**Maximum atomic spin moment and Fermi velocity of crystals of space group Cmmm**

This table holds calculated values for 7 crystals of space group Cmmm. It gives their maximum atomic spin moment and Fermi velocity. PBE in SIESTA 5.4.2 was used. Before these calculations, the structures were relaxed with PBEsol. Note on the mean atomic mass: it is taken from the formula. It was not calculated.

```
crystal  max. spin moment of an atom (μB)  mean Fermi velocity (×10⁵ m/s)  mean atomic mass (u)
FeCoNi2                               2.6                            3.24                 58.04
FeCo3                                 2.5                            3.10                 58.16
CoCu                                  1.6                            3.30                 61.24
MnCu3                                 3.4                            4.53                 61.39
MnMo                                  1.6                            4.46                 75.44
AgRu                                  0.7                            3.95                104.47
IrRu                                  0.7                            4.81                146.64
```

The Fermi velocity and the mean atomic mass tend to rise together. A higher Fermi velocity mostly goes with a higher mean atomic mass. The tendency does not hold for MnCu3 and AgRu. The Fermi velocity of MnCu3 is higher (4.53 ×10⁵ m/s, against 3.95 ×10⁵ m/s for AgRu). Its mean atomic mass is lower (61.39 u, against 104.47 u). The mean Fermi velocity is 3.21 ×10⁵ m/s for the crystals that contain cobalt. There are 3 of them. The mean for all other crystals is 4.44 ×10⁵ m/s. The Fermi velocity ranges from 3.10 ×10⁵ m/s for FeCo3 to 4.81 ×10⁵ m/s for IrRu.